This table covers 8 crystals of space group Im-3m. For each one it gives the volume per atom, net spin moment per atom and formation energy. We calculated these with PBE+U, using VASP.

```
crystal,volume per atom (Å³),net moment per atom (μB),formation energy (eV/atom)
Cr3BiF12,16.9,0.2,-2.91
Cr3SbF12,16.3,0.2,-2.90
Cr3AsF12,15.3,0.2,-2.84
NaSr4V3O12,12.4,0.0,-2.77
Gd4Ru7Ge6,17.6,1.6,-0.54
Eu4Ir7As6,18.6,1.6,-0.54
Gd3Co6Ge2,15.9,1.6,-0.32
Gd3Ga2Cu6,17.8,2.0,-0.31
```

In the table, the formation energy ranges from -2.91 eV/atom for Cr3BiF12 to -0.31 eV/atom for Gd3Ga2Cu6. So Gd3Ga2Cu6 has the highest formation energy and Cr3BiF12 the lowest formation energy. Crystals with a higher formation energy mostly have a larger net spin moment per atom as well. This is a trend, not a strict rule. NaSr4V3O12 does not fit the trend when compared with Cr3BiF12. It has the higher formation energy of the two (-2.77 eV/atom and -2.91 eV/atom). However, its net spin moment per atom is smaller (0.0 μB and 0.2 μB). In the series Cr3AsF12 -2.84 eV/atom, Cr3SbF12 -2.90 eV/atom, Cr3BiF12 -2.91 eV/atom, one element moves down its group. The formation energy goes down every time.